Results for films with (11-20) faces: mean nearest-neighbour distance and surface energy

The table below lists the mean nearest-neighbour distance and surface energy of 10 films with (11-20) faces, calculated with PBEsol in the unnamed plane-wave code.

```
crystal	crystal structure	film	mean nearest-neighbour distance (Å)	surface energy (J/m²)
Hg(11-20)	hcp	6.5 Å	3.0403	0.295
GeSnTe2(11-20)	R3m	8.6 Å	2.8499	0.310
KBiS2(11-20)	R-3m	10.2 Å	2.8032	0.499
Al3Ag(11-20)	P-6m2	4.3 Å	2.6514	1.081
AlInSbP(11-20)	R3m	6.3 Å	2.4992	0.496
Al6CoNiCu2(11-20)	P3m1	6.1 Å	2.3941	1.712
Zn2SeS(11-20)	P3m1	9.7 Å	2.3233	0.391
HfTaC2(11-20)	R-3m	4.8 Å	2.1744	3.921
ScCu2N2Cl(11-20)	P-6m2	4.8 Å	1.9668	0.742
ZrCrCN(11-20)	P3m1	7.6 Å	1.9475	1.495
```

The table shows a tendency for the mean nearest-neighbour distance to be smaller in crystals whose surface energy is higher. Al3Ag(11-20) and Zn2SeS(11-20) run against this tendency. Al3Ag(11-20) has the higher surface energy of the two (1.081 J/m² and 0.391 J/m²), while its mean nearest-neighbour distance is larger (2.6514 Å and 2.3233 Å). The largest mean nearest-neighbour distance in the table belongs to Hg(11-20) (3.0403 Å), the smallest to ZrCrCN(11-20) (1.9475 Å).